Crystals that contain oxygen compared by density and volume per atom

Using MACE 0.3.16 at the MACE-MPA-0 level, we computed the density and volume per atom of 12 crystals that contain oxygen. The table collects these results. No calculation is behind the mean atomic mass. The formula of each crystal determines it. Whether all of these crystals can be made is not something these calculations can show, and some of them exist only on paper.

| crystal | structure | density (g/cm³) | volume per atom (Å³) | mean atomic mass (u) |
|---|---|---|---|---|
| Y2GaTlO6 | R3 | 6.70 | 13.6 | 55 |
| CdSn2O5 | Cmcm | 6.10 | 14.6 | 54 |
| La2HgSnO6 | R-3 | 7.50 | 15.4 | 69 |
| AgAsO3 | R-3c | 4.81 | 15.9 | 46 |
| Mg4SiGeO8 | F-43m | 3.81 | 10.1 | 23 |
| ZnSnO3 | R-3 | 6.48 | 11.9 | 46 |
| TaBiO4 | P-4m2 | 10.03 | 12.5 | 76 |
| MgZnCd2O4 | Cmc2_1 | 5.42 | 14.5 | 47 |
| Na7LiO4 | C2/m | 2.03 | 15.8 | 19 |
| HfTi2TaO8 | Imm2 | 6.95 | 11.6 | 49 |
| MgSc2Ga2CdO8 | Pm | 4.81 | 12.2 | 35 |
| TaNb2VO10 | P1 | 4.87 | 14.1 | 41 |

Of the crystals in the table, TaBiO4 has the highest density, 10.03 g/cm³, and Na7LiO4 has the lowest, 2.03 g/cm³. Compare the mean atomic mass with the density: where one is higher, the other is usually higher too.

Compare AgAsO3 with TaNb2VO10. Although AgAsO3 has the higher mean atomic mass of the two (46 u against 41 u), its density of 4.81 g/cm³ is lower than the 4.87 g/cm³ of TaNb2VO10. The 3 crystals that contain tantalum have a mean density of 7.28 g/cm³, the others one of 5.30 g/cm³.